## Mean nearest-neighbour distance, effective hole mass, effective electron mass and density of crystals that contain sulfur

The table holds calculated mean nearest-neighbour distance, effective hole mass, effective electron mass and density. It covers 9 crystals that contain sulfur. The calculations used PBEsol in VASP.

<table>
<tr><th>crystal</th><th>structure</th><th>mean nearest-neighbour distance (Å)</th><th>hole mass (mₑ)</th><th>electron mass (mₑ)</th><th>density (g/cm³)</th></tr>
<tr><td>BiS2</td><td>C2/m</td><td>2.45</td><td>0.30</td><td>0.3</td><td>6.526</td></tr>
<tr><td>Cd6Te3SeS2</td><td>Cm</td><td>2.62</td><td>0.17</td><td>0.1</td><td>5.573</td></tr>
<tr><td>ZnCd3Se3S</td><td>Cm</td><td>2.51</td><td>0.20</td><td>0.1</td><td>5.404</td></tr>
<tr><td>Zn2CdSe2S</td><td>P1</td><td>2.41</td><td>0.27</td><td>0.1</td><td>5.195</td></tr>
<tr><td>Cd4SeS3</td><td>P3m1</td><td>2.54</td><td>0.28</td><td>0.1</td><td>5.058</td></tr>
<tr><td>MgIn4HgS8</td><td>F-43m</td><td>2.54</td><td>1.14</td><td>0.1</td><td>4.929</td></tr>
<tr><td>MnCdSeS</td><td>Cm</td><td>2.42</td><td>1.12</td><td>0.2</td><td>4.788</td></tr>
<tr><td>WS3</td><td>Cmce</td><td>2.20</td><td>0.44</td><td>0.4</td><td>4.747</td></tr>
<tr><td>MnSO4</td><td>Cmcm</td><td>1.58</td><td>1.23</td><td>1.7</td><td>3.491</td></tr>
</table>

The density ranges from 3.491 g/cm³ for MnSO4 to 6.526 g/cm³ for BiS2. The effective hole mass and the density tend to move in opposite directions. A larger effective hole mass usually comes with a lower density.

Not every pair fits. For BiS2 the effective hole mass is 0.30 mₑ and the density is 6.526 g/cm³. For ZnCd3Se3S they are 0.20 mₑ and 5.404 g/cm³. The density of BiS2 is higher, although its effective hole mass is larger. MgIn4HgS8 is also an exception. Its effective hole mass is larger than that of WS3, 1.14 mₑ against 0.44 mₑ. Yet its density is higher: 4.929 g/cm³ against 4.747 g/cm³.